# Net spin moment per atom and work function for a set of films with (11-20) faces that contain oxygen

Here 11 films with (11-20) faces that contain oxygen are compared by their net spin moment per atom and work function, each value calculated with PBEsol as implemented in VASP.

| crystal | crystal structure | film | net moment per atom (μB) | work function (eV) |
|---|---|---|---|---|
| MgFeO2(11-20) | R-3m | 8.9 Å | 1.00 | 3.2 |
| CoPdO2(11-20) | R-3m | 5.6 Å | 0.21 | 4.8 |
| MgNiO2(11-20) | R-3m | 6.0 Å | 0.44 | 4.1 |
| CoPtO2(11-20) | R-3m | 5.6 Å | 0.24 | 4.9 |
| MgZnCuO3(11-20) | P3m1 | 9.6 Å | 0.13 | 5.0 |
| ZnCoSO(11-20) | P3m1 | 5.2 Å | 0.75 | 5.0 |
| MnAsO3(11-20) | R3m | 8.2 Å | 0.80 | 5.3 |
| Mn2ZnO6(11-20) | P-31m | 9.6 Å | 0.44 | 6.5 |
| Ce2SO2(11-20) | P-3m1 | 3.9 Å | 0.40 | 2.2 |
| LaCeO3(11-20) | P3m1 | 3.9 Å | 0.19 | 1.6 |
| Pr2SeO2(11-20) | P-3m1 | 3.9 Å | 0.80 | 3.0 |

At the top of the range stands MgFeO2(11-20), with a net spin moment per atom of 1.00 μB. At the bottom stands MgZnCuO3(11-20), with 0.13 μB. Plotted against each other, work function and net spin moment per atom would show no clear trend in this table.